Results for crystals that contain oxygen: shear modulus, effective electron mass and bulk modulus

Listed here are shear modulus, effective electron mass and bulk modulus for 9 crystals that contain oxygen. The values were obtained from calculations with rVV10 in the unnamed code. Whether all of these crystals can be made is not shown by calculations of this kind, and some exist only on paper.

| crystal | shear modulus (GPa) | electron mass (mₑ) | bulk modulus (GPa) |
|---|---|---|---|
| SiGeSn2O8 (Immm) | 102.9 | 0.2 | 202 |
| MgO (rock salt) | 118.7 | 0.3 | 152 |
| Nb2O5 (C2/m) | 51.0 | 0.7 | 152 |
| AlGa2InO6 (Cm) | 46.8 | 0.2 | 80 |
| WMoO6 (Pmn2_1) | 48.5 | 0.8 | 65 |
| WMo3O12 (Pm) | 46.0 | 1.0 | 61 |
| ZnMoO4 (C2/c) | 33.9 | 3.5 | 60 |
| Cu2C2SN2O (Pm) | 5.2 | 0.9 | 16 |
| CO2 (Cmce) | 4.8 | 0.7 | 10 |

- Averaged over the 3 crystals that contain molybdenum, the effective electron mass is 1.8 mₑ. The remaining crystals average 0.5 mₑ.
- In general, the bulk modulus is lower where the effective electron mass is larger.
- An exception is seen for WMo3O12 and CO2: WMo3O12 has the larger effective electron mass of the two (1.0 mₑ against 0.7 mₑ), yet its bulk modulus is higher (61 GPa against 10 GPa).